**Calculated basal-plane product of resistivity and mean free path, mean nearest-neighbour distance and Drude plasma energy of crystals of two elements**

Below are the basal-plane product of resistivity and mean free path, mean nearest-neighbour distance and Drude plasma energy of 9 crystals of two elements. They were calculated, not measured. The method was LDA, and the program was SIESTA. Unlike the other columns, the mean atomic mass is fixed by the formula.

| crystal | basal-plane product of resistivity and mean free path (×10⁻¹⁶ Ω m²) | mean nearest-neighbour distance (Å) | mean atomic mass (u) | Drude plasma energy (eV) |
|---|---|---|---|---|
| RhIr (R-3m) | 3.43 | 2.672 | 148 | 10.1 |
| PdPt (P4/mmm) | 4.03 | 2.728 | 151 | 7.9 |
| RuRe (WC type) | 5.90 | 2.662 | 144 | 7.8 |
| RhW (P4/mmm) | 7.14 | 2.713 | 143 | 7.4 |
| AuPd (P4/mmm) | 8.00 | 2.765 | 152 | 6.6 |
| ZnPd (P4/mmm) | 14.04 | 2.589 | 86 | 7.5 |
| Pt2Si (I4/mmm) | 16.78 | 2.453 | 139 | 7.4 |
| ZrF2 (I4/mmm) | 24.39 | 2.284 | 43 | 3.8 |
| PtSe2 (CdI2 type) | 25.41 | 2.526 | 118 | 3.1 |

No crystal in the table exceeds the basal-plane product of resistivity and mean free path of PtSe2, which is 25.41 ×10⁻¹⁶ Ω m². None falls below that of RhIr, which is 3.43 ×10⁻¹⁶ Ω m². Crystals with a higher Drude plasma energy mostly have a smaller basal-plane product of resistivity and mean free path. ZnPd does not fit this pattern when set beside RhW. Its Drude plasma energy is higher, 7.5 eV against 7.4 eV. Its basal-plane product of resistivity and mean free path is larger, 14.04 ×10⁻¹⁶ Ω m² against 7.14 ×10⁻¹⁶ Ω m².